# Calculated Debye temperature and volume per atom for crystals of space group Cm

We calculated the Debye temperature and volume per atom of 20 crystals of space group Cm with EAM, using LAMMPS, and list them in the table.

```
crystal        elastic Debye temperature (K)  volume per atom (Å³)
Ta2W2Mo                               334.68                  16.6
TaAgPt3                               163.92                  15.9
NiPt3W                                214.69                  14.6
Ti2TaCo3                              309.17                  14.1
NiCuAgPd                              265.06                  14.0
NiPd2Pt2                              286.26                  14.0
CoPd2Pt                               309.95                  13.8
FeCo2Pd3                              303.54                  13.2
Co3Ni3Pd4                             301.76                  12.8
Fe3CoPt3                              219.21                  12.4
Fe6CoNi2Pd2Pt                         308.66                  12.2
Fe3Co3Ni4Pd2                          345.71                  11.9
Co2CuPt                               299.89                  11.9
Co5NiPd                               359.88                  11.8
CoCu                                  384.41                  11.5
Fe2CoNi                               348.77                  11.3
Co3NiCu2                              402.95                  11.3
Co2Ni3Cu2                             423.64                  11.2
CoNi4Cu                               422.01                  11.2
FeCo3Ni                               386.82                  11.2
```

The Debye temperature and the volume per atom largely run against each other: a higher Debye temperature usually comes with a smaller volume per atom. One exception is Ta2W2Mo, which has a higher Debye temperature than Fe3CoPt3 (334.68 K against 219.21 K) but a larger volume per atom (16.6 Å³ against 12.4 Å³). The same departure appears when CoPd2Pt is set against Co2CuPt, since CoPd2Pt has the higher Debye temperature of the two (309.95 K versus 299.89 K) while its volume per atom is larger, at 13.8 Å³ as opposed to 11.9 Å³. The mean volume per atom is 15.5 Å³ for the 3 crystals that contain tantalum and 12.4 Å³ for those that do not.